Single layers, calculated work function and density of states near the Fermi level

The table lists work function and density of states near the Fermi level for 17 single layers. All values were calculated with r2SCAN+rVV10 in VASP 6.6.1. Before these calculations, all structures had been relaxed with r2SCAN.

| crystal | work function (eV) | DOS within 0.2 eV of the Fermi level (states/eV per atom) |
|---|---|---|
| LiC12 | 3.305 | 0.16 |
| MgC12 | 3.388 | 0.13 |
| WMoTe4 | 4.699 | 0.12 |
| CdWMoO6 | 4.745 | 0.33 |
| TaSe2 | 4.770 | 0.59 |
| Nb2PdTe6 | 4.893 | 0.27 |
| NbWTe4 | 5.033 | 0.34 |
| TaMo3Te8 | 5.113 | 0.47 |
| TaTeSe | 5.206 | 0.84 |
| Nb2PdSe6 | 5.364 | 0.16 |
| VSe2 | 5.375 | 0.47 |
| TaWSe4 | 5.477 | 0.44 |
| Ti2Se3S | 5.480 | 0.20 |
| VWSe4 | 5.619 | 0.33 |
| Nb2PdS6 | 5.768 | 0.14 |
| TaMo3S8 | 5.999 | 0.24 |
| MnBrO | 6.200 | 0.34 |

TaTeSe has the highest density of states near the Fermi level in the table, at 0.84 states/eV per atom. WMoTe4 has the lowest, at 0.12 states/eV per atom. We find no clear trend of the work function with the density of states near the Fermi level in this set. Averaged over the 5 crystals that contain tantalum, the density of states near the Fermi level is 0.52 states/eV per atom. Over the remaining crystals it is 0.25 states/eV per atom.